### Young's modulus, transverse speed of sound and Poisson's ratio of crystals that contain palladium

The Young's modulus, transverse speed of sound and Poisson's ratio below were calculated for 14 crystals that contain palladium with MACE-MPA-0, using MACE.

| crystal | structure | Young's modulus (GPa) | transverse speed of sound (km/s) | Poisson's ratio |
|---|---|---|---|---|
| AuPdBi4Sb4 | C222 | 24.95 | 0.956 | 0.43 |
| Ti2AgPd | Pmm2 | 67.74 | 1.743 | 0.41 |
| InPd | CsCl type | 66.06 | 1.516 | 0.39 |
| PdPtSi | half-Heusler | 133.30 | 2.045 | 0.37 |
| ScPdSb | half-Heusler | 94.13 | 2.239 | 0.34 |
| FePd3 | I4/mmm | 175.13 | 2.498 | 0.33 |
| MnPd3 | Cu3Au type | 148.93 | 2.361 | 0.32 |
| Ni2PdSn4 | P1 | 102.52 | 2.127 | 0.32 |
| Ni3PdSi4 | Pm | 182.37 | 3.294 | 0.31 |
| Pd3Rh5Mo | Imm2 | 265.42 | 2.954 | 0.30 |
| Co5AgPd | P2_1/m | 196.31 | 2.823 | 0.30 |
| MnCoNiPd | Pmm2 | 193.49 | 2.878 | 0.30 |
| MnFeNi5Pd | Immm | 241.38 | 3.247 | 0.29 |
| Ti2NiPdSi2 | Pmc2_1 | 204.39 | 3.573 | 0.28 |

The Young's modulus ranges from 24.95 GPa for AuPdBi4Sb4 to 265.42 GPa for Pd3Rh5Mo. Young's modulus and Poisson's ratio mostly run opposite: a higher Young's modulus usually comes with a lower Poisson's ratio. One exception is Pd3Rh5Mo compared with Ti2NiPdSi2: a higher Young's modulus (265.42 GPa against 204.39 GPa), but a higher Poisson's ratio (0.30 against 0.28).